This table reports calculated densities of states near the Fermi level for 7 crystals of two elements. The calculations used PBE+D4 in CP2K. The calculations used structures previously relaxed with PBE. The mean atomic mass requires no calculation, since it is fixed by the chemical formula.

```
crystal   structure  mean atomic mass (u)  DOS within 0.2 eV of the Fermi level (states/eV per atom)
LaBi      rock salt                173.94                                                      0.155
Ag3Au    Cu3Au type                130.15                                                      0.272
AgAu4          R-3m                179.15                                                      0.285
Al2Cu        I4/mcm                 39.17                                                      0.344
LuGa3    Cu3Au type                 96.03                                                      0.377
Au3Bi          Pmmn                199.97                                                      0.439
BaCa5          C2/m                 56.29                                                      1.205
```

The density of states near the Fermi level ranges from 0.155 states/eV per atom for LaBi to 1.205 states/eV per atom for BaCa5. No clear relation between density of states near the Fermi level and mean atomic mass is apparent in this table.